**Results for crystals that contain platinum: mean nearest-neighbour distance and Young's modulus**

This table holds calculated mean nearest-neighbour distance and Young's modulus for 17 crystals that contain platinum. The calculations used SevenNet-l3i5 and were run in SevenNet 0.13.0.

| crystal | structure | mean nearest-neighbour distance (Å) | Young's modulus (GPa) |
|---|---|---|---|
| CoPtGe2 | Pmc2_1 | 2.391 | 104 |
| CoNiCu3Pt | P4mm | 2.517 | 130 |
| CoCuPt | P3m1 | 2.538 | 190 |
| Al3CoNiPt | P4mm | 2.500 | 107 |
| FeNiPt2 | P-6m2 | 2.603 | 175 |
| Cs4NbPtF12 | P-3m1 | 2.218 | 11 |
| Pt2SiGe | P2_1/m | 2.471 | 80 |
| AuPd2Pt12 | C2/m | 2.807 | 158 |
| Pt2NCl | P4_2 | 2.040 | 35 |
| NiPtSi | half-Heusler | 2.397 | 97 |
| CoNiPt4 | P4/mmm | 2.598 | 225 |
| Cu2PdPt | C2/m | 2.650 | 154 |
| NiPdPt2Ge4 | Pm | 2.467 | 79 |
| NiPdPt2Ge4 | P2_1 | 2.470 | 78 |
| Pt4Si5Ge3 | P-43m | 2.515 | 39 |
| Pd3PtSiGe3 | Pm | 2.509 | 76 |
| PtW | Pmma | 2.754 | 204 |

At the top of the mean nearest-neighbour distance range is AuPd2Pt12 with 2.807 Å, and at the bottom is Pt2NCl with 2.040 Å. Where the mean nearest-neighbour distance is larger, the Young's modulus is mostly higher too. Pt4Si5Ge3 does not follow this: its mean nearest-neighbour distance is larger than that of CoPtGe2 (2.515 Å against 2.391 Å), yet its Young's modulus is lower (39 GPa against 104 GPa).